## Crystals of space group P3m1: lattice parameter c and mean nearest-neighbour distance

The table lists lattice parameter c and mean nearest-neighbour distance for 6 crystals of space group P3m1. All values were calculated with B1WC in VASP 6.6.1.

```
crystal,c (Å),mean nearest-neighbour distance (Å)
TiZnN2,5.17,1.97
HfZnN2,5.24,2.02
ZrZnN2,5.24,2.03
HgZnTe2,7.28,2.68
MgHgTe2,7.42,2.79
HgCdTe2,7.48,2.80
```

The trend is positive. A larger mean nearest-neighbour distance usually comes with a larger lattice parameter c. The series TiZnN2 1.97 Å, ZrZnN2 2.03 Å, HfZnN2 2.02 Å changes one element, moving down its group. The mean nearest-neighbour distance rises at some steps and falls at others. The mean nearest-neighbour distance spans from 1.97 Å for TiZnN2 to 2.80 Å for HgCdTe2.